Point defects in crystals that contain carbon: distance to the site's neighbours and change in volume per atom

We calculated the distance to the site's neighbours and change in volume per atom for 15 point defects in crystals that contain carbon with SevenNet-0 in SevenNet 0.13.0, and the results are listed below.

<table>
<tr><th>crystal</th><th>crystal structure</th><th>defect</th><th>mean distance to neighbours (Å)</th><th>change in volume (%)</th></tr>
<tr><td>TiNbCN</td><td>R3m</td><td>Mo-doped, cell of 28 atoms</td><td>2.220</td><td>0.271</td></tr>
<tr><td>VSiC2</td><td>P3m1</td><td>12.5% P</td><td>2.261</td><td>7.017</td></tr>
<tr><td>HfTaC2</td><td>R-3m</td><td>25% Sc</td><td>2.309</td><td>1.487</td></tr>
<tr><td>Zr2Ta5C7</td><td>R-3m</td><td>P-doped, cell of 42 atoms</td><td>2.464</td><td>1.809</td></tr>
<tr><td>YNi2B2C</td><td>I4/mmm</td><td>10% Cu</td><td>2.167</td><td>0.475</td></tr>
<tr><td>NbWCN</td><td>Pmm2</td><td>Hf-doped, −4.5% biaxial strain in the (010) plane, cell of 32 atoms</td><td>2.201</td><td>0.730</td></tr>
<tr><td>Al4CO4</td><td>Cmc2_1</td><td>12.5% Pb</td><td>2.320</td><td>5.391</td></tr>
<tr><td>Ti6C5N</td><td>C2/m</td><td>O-doped, cell of 36 atoms</td><td>2.197</td><td>-0.331</td></tr>
<tr><td>Si7C</td><td>Amm2</td><td>Sb-doped, cell of 32 atoms</td><td>2.511</td><td>2.610</td></tr>
<tr><td>HfTa2C3</td><td>I4/mmm</td><td>Mo-doped, cell of 30 atoms</td><td>2.240</td><td>-1.044</td></tr>
<tr><td>HfC</td><td>I4/mmm</td><td>25% Sc, +0.5% biaxial strain in the (001) plane</td><td>2.335</td><td>0.319</td></tr>
<tr><td>TiSiC2</td><td>P3m1</td><td>As-doped, cell of 36 atoms</td><td>2.468</td><td>2.038</td></tr>
<tr><td>Si2Ge2SnC</td><td>P3m1</td><td>25% Ga</td><td>2.022</td><td>-1.964</td></tr>
<tr><td>SiC</td><td>Pmm2</td><td>N-doped, +2.4% biaxial strain in the (010) plane, cell of 32 atoms</td><td>1.726</td><td>-0.728</td></tr>
<tr><td>SiGe2C</td><td>P3m1</td><td>As-doped, cell of 36 atoms</td><td>2.134</td><td>0.249</td></tr>
</table>

There is a tendency here: a larger distance to the site's neighbours usually goes along with a larger change in volume per atom. P-doped Zr2Ta5C7 and VSiC2 with 12.5% P go against this. With 2.464 Å, P-doped Zr2Ta5C7 has the larger distance to the site's neighbours (for VSiC2 with 12.5% P it is 2.261 Å), but the change in volume per atom of P-doped Zr2Ta5C7, 1.809 %, is smaller than that of VSiC2 with 12.5% P, 7.017 %. We find the same kind of exception for Mo-doped HfTa2C3 and YNi2B2C with 10% Cu. With 2.240 Å, Mo-doped HfTa2C3 has the larger distance to the site's neighbours, while YNi2B2C with 10% Cu has 2.167 Å. The change in volume per atom of Mo-doped HfTa2C3, however, is smaller: -1.044 % against 0.475 % for YNi2B2C with 10% Cu. For HfTaC2 with 25% Sc, the distance to the site's neighbours is 2.309 Å and the change in volume per atom is 1.487 %. For Al4CO4 with 12.5% Pb, the distance to the site's neighbours is close at 2.320 Å, but the change in volume per atom is clearly different at 5.391 %.